For 8 crystals that contain nickel, the density of states near the Fermi level, volume per atom and formation energy were calculated with LDA, using ABINIT 10.8.3, and are collected in the table below.

```
crystal     structure  DOS within 0.2 eV of the Fermi level (states/eV per atom)  volume per atom (Å³)  formation energy (eV/atom)
NiRh3           P-6m2                                                      1.751                 12.60                        0.08
NiRu3           P-6m2                                                      0.929                 12.50                        0.07
NiCu3           P-6m2                                                      0.512                 10.62                        0.01
InNiBi   half-Heusler                                                      0.404                 20.60                       -0.06
NiCuSb2         P-3m1                                                      0.370                 17.38                       -0.17
InNiSb   half-Heusler                                                      0.356                 19.15                       -0.19
InNiSn   half-Heusler                                                      0.354                 18.67                       -0.24
MgNiBi   half-Heusler                                                      0.462                 19.04                       -0.25
```

There is a general trend in the table. When the formation energy is higher, the density of states near the Fermi level is in most cases higher as well. The trend does not hold for NiCuSb2 and MgNiBi. Although NiCuSb2 has the higher formation energy, -0.17 eV/atom compared with -0.25 eV/atom, its density of states near the Fermi level of 0.370 states/eV per atom is lower than that of MgNiBi, 0.462 states/eV per atom.